The table lists the maximum atomic spin moment, distance to the site's neighbours and maximum gap near the Fermi level of 9 point defects in crystals that contain oxygen, calculated with r2SCAN in VASP.

| crystal | crystal structure | defect | max. spin moment of an atom (μB) | mean distance to neighbours (Å) | max. gap near the Fermi level (eV) |
|---|---|---|---|---|---|
| AlGaO3 | R32 | 12.5% Zn | 0.1 | 2.046 | 4.391 |
| KLaO2 | R-3m | Ba-doped, cell of 28 atoms | 0.1 | 2.645 | 4.216 |
| MgTiO3 | R3c | Ta-doped, cell of 40 atoms | 0.2 | 1.916 | 3.822 |
| SiO2 | P4_12_12 | 25% Sb | 0.2 | 1.971 | 3.160 |
| Lu3GaO6 | R-3 | Pb-doped, cell of 40 atoms | 0.3 | 2.275 | 1.902 |
| ZrO2 | P4_2/nmc | 6.25% Ag | 0.3 | 2.079 | 3.172 |
| Al2SiO5 | P-1 | Zn-doped, cell of 32 atoms | 0.3 | 2.025 | 5.870 |
| Ca3WO6 | P2_1/c | 8.33% Cl | 0.7 | 2.575 | 2.929 |
| VCrO4 | Cmcm | 25% Mo | 3.0 | 1.791 | 1.174 |

In this table the maximum atomic spin moment and the distance to the site's neighbours show no clear relation. Of the crystals listed, Ba-doped KLaO2 has the largest distance to the site's neighbours (2.645 Å) and VCrO4 with 25% Mo the smallest (1.791 Å).